# Calculated mean nearest-neighbour distance and ionisation energy for films with (11-20) faces

This table covers 10 films with (11-20) faces. Its columns give the mean nearest-neighbour distance and ionisation energy. The numbers come from PBE calculations run in CP2K.

| crystal | crystal structure | film | mean nearest-neighbour distance (Å) | ionisation energy (eV) |
|---|---|---|---|---|
| CaSiGe(11-20) | R3m | 9.8 Å | 2.624 | 3.3 |
| YCuO2(11-20) | R-3m | 5.3 Å | 1.920 | 3.6 |
| SiGe2C(11-20) | P3m1 | 3.6 Å | 1.994 | 4.6 |
| PtTeSe(11-20) | P3m1 | 3.9 Å | 2.543 | 4.7 |
| Ga2SbAs(11-20) | R3m | 4.2 Å | 2.509 | 4.9 |
| AsP(11-20) | – | 9 Å, As at the surface | 2.321 | 5.0 |
| Al2GaAs2P(11-20) | P3m1 | 5.9 Å | 2.421 | 5.3 |
| Al2AsP(11-20) | R3m | 7.9 Å | 2.381 | 5.6 |
| AlInCdO4(11-20) | R3m | 8.4 Å | 1.989 | 5.8 |
| BaSrF4(11-20) | R-3m | 6.4 Å | 2.528 | 6.0 |

The mean nearest-neighbour distance is largest for CaSiGe(11-20). Its value is 2.624 Å. The mean nearest-neighbour distance is smallest for YCuO2(11-20). Its value is 1.920 Å. Next, compare the ionisation energy with the mean nearest-neighbour distance. In this table, the two show no clear relation.